Effective hole mass, minimum direct gap and effective electron mass of crystals that contain sulfur

For 8 crystals that contain sulfur we compute the effective hole mass, minimum direct gap and effective electron mass with PBE, using GPAW with local orbitals, and collect the results in the table below. All structures enter these calculations after a prior relaxation with r2SCAN. The mean atomic mass does not come from the calculations. It follows directly from the formula.

| crystal | hole mass (mₑ) | mean atomic mass (u) | minimum direct gap (eV) | electron mass (mₑ) |
|---|---|---|---|---|
| Zn3Cd3SeS5 (P3m1) | 0.318 | 64.39 | 1.223 | 0.13 |
| Mg3Cd3SeS5 (P3m1) | 0.509 | 54.12 | 1.609 | 0.20 |
| Cd3Pb3SeS5 (P3m1) | 1.290 | 99.84 | 0.934 | 0.79 |
| Hf2Si2SO7 (Cm) | 1.511 | 46.43 | 3.639 | 1.56 |
| Cs2LiVS4 (Fddd) | 2.274 | 56.49 | 1.583 | 1.70 |
| K2LiVS4 (Fddd) | 2.059 | 33.04 | 1.540 | 1.72 |
| Rb2LiVS4 (Fddd) | 2.086 | 44.63 | 1.587 | 1.73 |
| Zr2Si2SO7 (Cm) | 1.582 | 31.89 | 2.957 | 1.75 |

The table shows a general tendency for the effective hole mass to rise as the effective electron mass rises. Zr2Si2SO7 and Cs2LiVS4 depart from the trend. With an effective electron mass of 1.75 mₑ, Zr2Si2SO7 exceeds Cs2LiVS4 (1.70 mₑ), yet the effective hole mass of Zr2Si2SO7, 1.582 mₑ, is smaller than that of Cs2LiVS4, 2.274 mₑ. Averaged over the 3 crystals that contain selenium, the effective hole mass is 0.706 mₑ. For the rest of the table it is 1.902 mₑ.